**Calculated distance to the site's neighbours and maximum atomic spin moment of point defects in crystals that contain hafnium**

The table below lists the distance to the site's neighbours and maximum atomic spin moment of 7 point defects in crystals that contain hafnium, all calculated with PBEsol in VASP.

<table>
<tr><th>crystal</th><th>crystal structure</th><th>defect</th><th>mean distance to neighbours (Å)</th><th>max. spin moment of an atom (μB)</th></tr>
<tr><td>HfGe5N8</td><td>I-4</td><td>Al-doped, cell of 28 atoms</td><td>1.91</td><td>0.1</td></tr>
<tr><td>HfTiO4</td><td>I4_1md</td><td>Nb-doped, cell of 36 atoms</td><td>2.00</td><td>0.2</td></tr>
<tr><td>ZrHfSi2O8</td><td>I-4m2</td><td>Sb-doped, cell of 36 atoms</td><td>1.94</td><td>0.2</td></tr>
<tr><td>ZrHfTi2O8</td><td>P2</td><td>Nb-doped, cell of 24 atoms</td><td>1.96</td><td>0.3</td></tr>
<tr><td>Hf3Si3N8</td><td>R3</td><td>In-doped, cell of 28 atoms</td><td>2.20</td><td>0.4</td></tr>
<tr><td>Hf2TiVN4</td><td>Cmmm</td><td>25% Zr</td><td>2.20</td><td>1.1</td></tr>
<tr><td>Hf4CrN5</td><td>I4/m</td><td>O-doped, cell of 30 atoms</td><td>2.32</td><td>2.0</td></tr>
</table>

Of the crystals in the table, O-doped Hf4CrN5 has the largest distance to the site's neighbours, at 2.32 Å, and Al-doped HfGe5N8 the smallest, at 1.91 Å. As a rule, crystals with a larger maximum atomic spin moment also tend to have a larger distance to the site's neighbours, though the tendency is not strict.

The tendency breaks down for Nb-doped ZrHfTi2O8 and Nb-doped HfTiO4: Nb-doped ZrHfTi2O8 has the larger maximum atomic spin moment of the two (0.3 μB against 0.2 μB), yet its distance to the site's neighbours (1.96 Å) is smaller than that of Nb-doped HfTiO4 (2.00 Å). Averaged over the 3 crystals that contain oxygen, the distance to the site's neighbours is 1.97 Å, compared with 2.16 Å for the remaining ones.